We report Poisson's ratio, mean nearest-neighbour distance and shear modulus of 10 crystals that contain sulfur, all computed with SevenNet-l3i5+D3(BJ) using SevenNet 0.13.0.

| crystal | structure | Poisson's ratio | mean nearest-neighbour distance (Å) | shear modulus (GPa) |
|---|---|---|---|---|
| Li2C2SN2O | Pm | 0.3113 | 1.4541 | 10 |
| GaInS2 | R3m | 0.3493 | 2.4348 | 10 |
| Ga4TeSe2S | P3m1 | 0.3312 | 2.4718 | 11 |
| BiSb2AsTe4S2 | Cm | 0.3015 | 2.7363 | 12 |
| Be3Cd3Se5S | P3m1 | 0.3966 | 2.3262 | 13 |
| ZnHgSeS | R3m | 0.3855 | 2.4543 | 14 |
| Sn2Se3S | Cm | 0.2740 | 2.6588 | 16 |
| HfS2 | P6_3mc | 0.2463 | 2.5368 | 25 |
| Sr4SeS3 | Pm-3m | 0.2738 | 3.0255 | 27 |
| HfTiS4 | P-3m1 | 0.2062 | 2.4779 | 32 |

Among these crystals, Sr4SeS3 shows the largest mean nearest-neighbour distance and Li2C2SN2O the smallest, with 3.0255 Å and 1.4541 Å. Crystals with a higher Poisson's ratio mostly have a smaller mean nearest-neighbour distance. Counter to this, the mean nearest-neighbour distance of BiSb2AsTe4S2 (2.7363 Å) is larger than that of HfTiS4 (2.4779 Å), although BiSb2AsTe4S2 has the higher Poisson's ratio (0.3015 against 0.2062). Likewise, the higher Poisson's ratio of ZnHgSeS relative to Li2C2SN2O (0.3855 vs. 0.3113) coincides with a larger mean nearest-neighbour distance (2.4543 Å vs. 1.4541 Å).